For 10 elemental crystals, the shear modulus and Debye temperature given here were calculated with PET-OMAD-S, using UPET.

```
crystal  structure  shear modulus (GPa)  elastic Debye temperature (K)
Ir             fcc                260.1                         462.06
Sn             R-3                 19.8                         186.16
Mg             fcc                 16.6                         359.73
Be             fcc                112.5                        1268.57
Sn            Cmcm                 13.7                         160.97
Nb           Fd-3m                 25.1                         221.34
Li            R-3m                  4.8                         356.23
Si            C2/m                 47.4                         553.18
Ir             hcp                178.5                         385.67
Te          P4/mmm                  6.1                         102.09
```

As a rule, though with some exceptions, the crystals with the higher Debye temperatures also have the higher shear moduli. Mg goes against this trend. Its Debye temperature is higher than that of Nb, 359.73 K against 221.34 K. Yet its shear modulus is lower, 16.6 GPa against 25.1 GPa.